### Point defects in crystals that contain bismuth: substitution energy, distance to the site's neighbours and change in volume per atom

We calculated the substitution energy, distance to the site's neighbours and change in volume per atom of 13 point defects in crystals that contain bismuth with MACE-MPA-0+D3(BJ), using MACE 0.3.16. The values are collected below.

| crystal | crystal structure | defect | substitution energy (eV) | mean distance to neighbours (Å) | change in volume (%) |
|---|---|---|---|---|---|
| BiI | C2/m | Te-doped, cell of 24 atoms | 0.810 | 2.9482 | -0.4 |
| Y2NiPdBi2 | R3m | Au-doped, cell of 24 atoms | 0.029 | 2.9207 | 2.1 |
| BiSbTe2S | R3m | P-doped, cell of 35 atoms | 1.341 | 2.8954 | -0.7 |
| BiSI | Pnma | Se-doped, cell of 24 atoms | 1.342 | 2.8632 | -1.6 |
| BiSb3Te5S | R3m | Se-doped, cell of 40 atoms | -0.210 | 2.8381 | -0.7 |
| BiSb2Te3 | P3m1 | Se-doped, cell of 36 atoms | -0.170 | 2.8352 | -0.7 |
| BiSbTe2 | P3m1 | Mo-doped, cell of 36 atoms | 1.712 | 2.7402 | -2.5 |
| CuBiSCl2 | Cmcm | I-doped, cell of 30 atoms | 0.446 | 2.6879 | 3.6 |
| Ti4Bi2O11 | C2/m | Se-doped, cell of 34 atoms | 5.314 | 2.5348 | 4.9 |
| AlGaBiSb | R3m | Si-doped, cell of 28 atoms | 0.701 | 2.4222 | -2.1 |
| Pt2Bi2O7 | Fd-3m | As-doped, cell of 44 atoms | 0.931 | 2.4204 | -0.9 |
| ScGaBi2O6 | R3 | Ge-doped, cell of 40 atoms | 0.957 | 2.3426 | -0.3 |
| SrBi2O6 | P-31m | N-doped, cell of 27 atoms | 4.263 | 2.1999 | 0.1 |

Se-doped Ti4Bi2O11 has the largest change in volume per atom, at 4.9 %. Mo-doped BiSbTe2 has the smallest, at -2.5 %. The distance to the site's neighbours varies without a clear pattern when the crystals are ordered by change in volume per atom. Among the 5 crystals that contain antimony, the change in volume per atom averages -1.3 %. The other crystals average 0.9 %. All defects are treated as neutral. Defect energies refer to exchange of atoms with the pure elements.